Listed here are 19 point defects in crystals that contain iridium with their distance to the site's neighbours and substitution energy. I obtained every value from PET-OMat-S calculations run in UPET 0.3.1.

```
crystal      crystal structure                      defect  mean distance to neighbours (Å)  substitution energy (eV)
Ir3W                  P6_3/mmc  Ru-doped, cell of 24 atoms                            2.740                       0.1
BaIn9Ir2                P6/mmm  Ru-doped, cell of 24 atoms                            2.809                       0.3
YIr2               cubic Laves  Ni-doped, cell of 24 atoms                            2.629                       0.4
ThIr                      Cmcm  Cd-doped, cell of 24 atoms                            3.148                       1.9
Al4CuIr                   I422  Cd-doped, cell of 24 atoms                            3.095                       0.8
Ti3Ir                    Pm-3n  Co-doped, cell of 32 atoms                            2.777                       1.9
IrRu5                      R32  Cu-doped, cell of 24 atoms                            2.691                       1.3
Zr2PtIr3Si4              P-4m2  Ti-doped, cell of 30 atoms                            3.117                       1.1
Zn11Ir2                  I-43m  Fe-doped, cell of 26 atoms                            2.622                       1.1
TaIrSi                    Pnma  Au-doped, cell of 24 atoms                            2.502                       1.9
GaIr                 CsCl type  Al-doped, cell of 32 atoms                            2.631                      -1.1
Ir                         fcc  Nb-doped, cell of 36 atoms                            2.749                      -1.8
IrO2                  P4_2/mnm  Be-doped, cell of 24 atoms                            1.911                      -2.4
CrIr3               Cu3Au type   V-doped, cell of 32 atoms                            2.703                      -1.0
V3Ir                     Pm-3n  Mn-doped, cell of 32 atoms                            2.629                       1.4
LaIrSi3                   I4mm  Pt-doped, cell of 25 atoms                            2.435                      -0.1
Pt3IrSi4                    Pm  Sb-doped, cell of 32 atoms                            2.728                       1.7
YIr2Si2                 I4/mmm  Sn-doped, cell of 25 atoms                            2.609                       2.0
HfIr3               Cu3Au type  Zr-doped, cell of 32 atoms                            2.810                       0.2
```

Cd-doped ThIr has the largest distance to the site's neighbours in the table, at 3.148 Å, and Be-doped IrO2 the smallest, at 1.911 Å. In this set, knowing the distance to the site's neighbours of a crystal tells little about its substitution energy. Although the distance to the site's neighbours of Cu-doped IrRu5 (2.691 Å) is close to that of V-doped CrIr3 (2.703 Å), their values of substitution energy, 1.3 eV and -1.0 eV, are well separated. The defects are neutral, and their energies are for atoms exchanged with the pure elements.